In a series of SevenNet 0.13.0 calculations with SevenNet-0+D3(BJ), the formation energy, density and mean nearest-neighbour distance were determined for 17 crystals of space group R-3m, and the table summarizes the outcome. The mean atomic mass listed for each crystal follows from its formula alone and does not come from the calculations.

```
crystal	formation energy (eV/atom)	density (g/cm³)	mean atomic mass (u)	mean nearest-neighbour distance (Å)
AgHF2	-1.26	4.351	36.7	1.47
In4SiGe3O14	-1.87	6.673	42.2	1.93
LaY3Zr4O14	-3.52	5.520	45.2	2.15
ZrHfO4	-3.49	8.431	55.6	2.19
ScAl6InN8	-1.22	4.949	27.1	2.06
KNa4CuSb2	-0.36	3.462	54.8	2.91
Rb2Sn2O3	-1.53	4.706	65.2	2.35
NaLaS2	-1.98	3.825	56.5	2.89
ZrNCl	-1.92	4.457	46.9	2.35
Y4Zr3HfO14	-3.55	5.880	46.9	2.14
BiSbTe3	-0.20	7.310	142.7	3.07
GaGeTe	-0.23	5.313	90.0	2.52
Y6ScInN8	-1.64	6.031	50.3	2.39
LiAlO2	-2.87	3.416	16.5	1.96
Bi2Te3	-0.25	7.941	160.2	3.10
Y4HfTi3O14	-3.49	5.617	41.0	2.04
Sb2S3	-0.35	4.776	67.9	2.70
```

A general tendency emerges from the data, in that a higher mean atomic mass is usually found in crystals with a larger mean nearest-neighbour distance. An exception to the trend appears when ScAl6InN8 is compared with In4SiGe3O14. The mean nearest-neighbour distance of ScAl6InN8, 2.06 Å, is larger than that of In4SiGe3O14, 1.93 Å, and still its mean atomic mass is lower, 27.1 u against 42.2 u. The mean nearest-neighbour distance spans a range from 1.47 Å for AgHF2 up to 3.10 Å for Bi2Te3.